**Density of states near the Fermi level and maximum atomic spin moment of point defects in crystals that contain aluminium**

Listed below are the density of states near the Fermi level and maximum atomic spin moment of 7 point defects in crystals that contain aluminium. All values were calculated with optB88-vdW using SIESTA. The crystal structures were relaxed with PBEsol before these calculations.

```
crystal    crystal structure                      defect  DOS within 0.4 eV of the Fermi level (states/eV per atom)  max. spin moment of an atom (μB)
Al2CoCu               P4/mmm  Cd-doped, cell of 32 atoms                                                       0.45                              0.00
Al4Co3Ir              P4/mmm                    16.7% Mn                                                       0.52                              0.51
Al2CoNi                 P2/m  Pd-doped, cell of 32 atoms                                                       0.73                              0.54
Al2CuO4               spinel  Ag-doped, cell of 28 atoms                                                       0.59                              0.54
AlCo                    R-3m  Fe-doped, cell of 32 atoms                                                       0.94                              2.02
Ti4Nb3Al9             P4/mmm  Mn-doped, cell of 32 atoms                                                       0.62                              2.57
Al4SbP3                  R3m  Fe-doped, cell of 32 atoms                                                       0.16                              3.09
```

Fe-doped AlCo has the highest density of states near the Fermi level of the table, 0.94 states/eV per atom, and Fe-doped Al4SbP3 the lowest, 0.16 states/eV per atom. For these crystals, the density of states near the Fermi level shows no clear dependence on the maximum atomic spin moment. A mean density of states near the Fermi level of 0.66 states/eV per atom is found for the 4 crystals that contain cobalt, compared with 0.46 states/eV per atom for the rest.